**Mean nearest-neighbour distance, density and band gap for a set of crystals that contain nitrogen**

The following table gives calculated values for 10 crystals that contain nitrogen: the mean nearest-neighbour distance, density and band gap, obtained with LDA in Quantum ESPRESSO.

```
crystal    structure  mean nearest-neighbour distance (Å)  density (g/cm³)  band gap (eV)
MgSiN2        Pna2_1                                1.813              3.2          4.314
ScAl3N4         P3m1                                1.902              3.4          2.969
Sc5InN6        P-3m1                                2.220              5.3          0.219
ScGaN2          P3m1                                1.963              4.8          2.359
Al2InAsN2      I-4m2                                2.059              4.9          0.000
YGaN2           P3m1                                2.000              5.5          1.062
NbVN2          P-6m2                                2.095              7.6          0.000
Zr3MoN2         Imm2                                2.127              7.5          0.000
Si3N4           P31c                                1.721              3.2          4.567
TaMo5N6         C2/m                                2.146             10.6          0.000
```

Crystals with a larger band gap tend to have a lower density, though not without exception. Compare YGaN2 with Al2InAsN2: the band gap is larger for YGaN2 (1.062 eV) than for Al2InAsN2 (0.000 eV), while the density of YGaN2 (5.5 g/cm³) is higher than that of Al2InAsN2 (4.9 g/cm³). This is an exception to the tendency.

LDA usually gives volumes slightly smaller than measured, and so densities slightly too high.